Results for crystals of space group I4/m that contain sulfur: elastic constant C33, lattice parameter a and elastic constant C13

Listed are 6 crystals of space group I4/m that contain sulfur with their elastic constant C33, lattice parameter a and elastic constant C13, as calculated by PET-OMat-S in UPET.

| crystal | C33 (GPa) | a (Å) | C13 (GPa) |
|---|---|---|---|
| In6Te2SeS12 | 70.67 | 7.528 | 4.1 |
| Ag4TeS5 | 130.68 | 8.590 | 51.6 |
| In6TeSe2S12 | 73.93 | 7.413 | 4.6 |
| Sr2CdMoS6 | 90.12 | 6.454 | 44.1 |
| Nb5S4 | 253.26 | 9.674 | 83.8 |
| Hf5S4 | 189.70 | 10.067 | 66.6 |

Of the crystals listed, Nb5S4 has the highest elastic constant C33, at 253.26 GPa, and In6Te2SeS12 the lowest, at 70.67 GPa. The same sequence is obtained whether the table is sorted by elastic constant C13 or by elastic constant C33. A mean elastic constant C33 of 91.76 GPa is obtained for the 3 crystals that contain tellurium, compared with 177.69 GPa for the rest.

Whether each of these crystals can actually be made is not established by such calculations, and some exist only on paper.